## Summary of Poisson's ratio and mean nearest-neighbour distance for crystals of three elements

We calculated the Poisson's ratio and mean nearest-neighbour distance of 8 crystals of three elements with r2SCAN, using the unnamed code, and the results are given below. The mean atomic mass came from the formula, not from the calculations.

```
crystal   structure  Poisson's ratio  mean nearest-neighbour distance (Å)  mean atomic mass (u)
NiCuO2         Pmmm           0.3978                                1.877                    39
VCo2Si2      I4/mmm           0.3136                                2.299                    45
AlRu2Si      P4/mmm           0.2725                                2.526                    64
ZrTiCu       P4/nmm           0.3470                                2.706                    68
W2P3N            Cm           0.2840                                2.037                    79
In2AsP       Pmn2_1           0.2874                                2.579                    84
MnRu5Sn6       C2/m           0.2967                                2.683                   106
TiAlPt2        P4mm           0.3631                                2.583                   116
```

The values showed no evident connection between mean atomic mass and Poisson's ratio. The lowest Poisson's ratio in the table belonged to AlRu2Si (0.2725), the highest to NiCuO2 (0.3978).